## Calculated formation energy and density for crystals that contain nitrogen

Using VASP with r2SCAN+D4, we computed the formation energy and density of 9 crystals that contain nitrogen. The table gives the values. Unlike the other columns, the mean atomic mass followed directly from the formula.

```
crystal,structure,formation energy (eV/atom),density (g/cm³),mean atomic mass (u)
InN,wurtzite,-0.18,6.9,64.4
InN,zinc blende,-0.17,6.9,64.4
Zn2IN,P3m1,-0.12,5.8,67.9
AlGa4Sb3N2,R3m,0.05,5.6,69.9
GaBN2,P-4m2,-0.73,5.4,27.1
Al4SbN3,Cm,-0.84,3.8,34.0
Al4As3N,Amm2,-0.59,3.8,43.3
Al4AsN3,Cm,-1.06,3.6,28.1
LiN3,R-3m,-0.26,1.9,12.2
```

The formation energy ranged from -1.06 eV/atom for Al4AsN3 to 0.05 eV/atom for AlGa4Sb3N2. On the whole, the mean atomic mass tended to be higher where the formation energy was higher. The trend did not hold for LiN3 and Al4SbN3: LiN3 had the higher formation energy (-0.26 eV/atom, against -0.84 eV/atom for Al4SbN3), but its mean atomic mass, 12.2 u, was lower than that of Al4SbN3, 34.0 u.